Crystals of space group Fm-3m and their minimum direct gaps

We use VASP 6.6.1 with optB88-vdW to calculate the minimum direct gaps of 9 crystals of space group Fm-3m. The table shows the results. Before these calculations, we relax the crystal structures with PBEsol. The column for mean atomic mass needs no calculation, since the formula alone determines it.

```
crystal,minimum direct gap (eV),mean atomic mass (u)
LaNbSn2O6,1.255,57
Cs2CuBiCl6,1.829,75
LaNbPb2O6,1.610,74
Ca2LaNbO6,3.066,41
Cs2TeCl6,2.826,67
LaMg2NbO6,0.362,38
Sr2ZrHfO6,3.610,54
Ba2LaNbO6,3.188,60
Ba2ZrSnO6,4.244,58
```

For this set of crystals, knowing the mean atomic mass tells us little about the minimum direct gap. Averaged over the 5 crystals that contain niobium, the minimum direct gap is 1.896 eV. For the remaining crystals, the mean is 3.127 eV.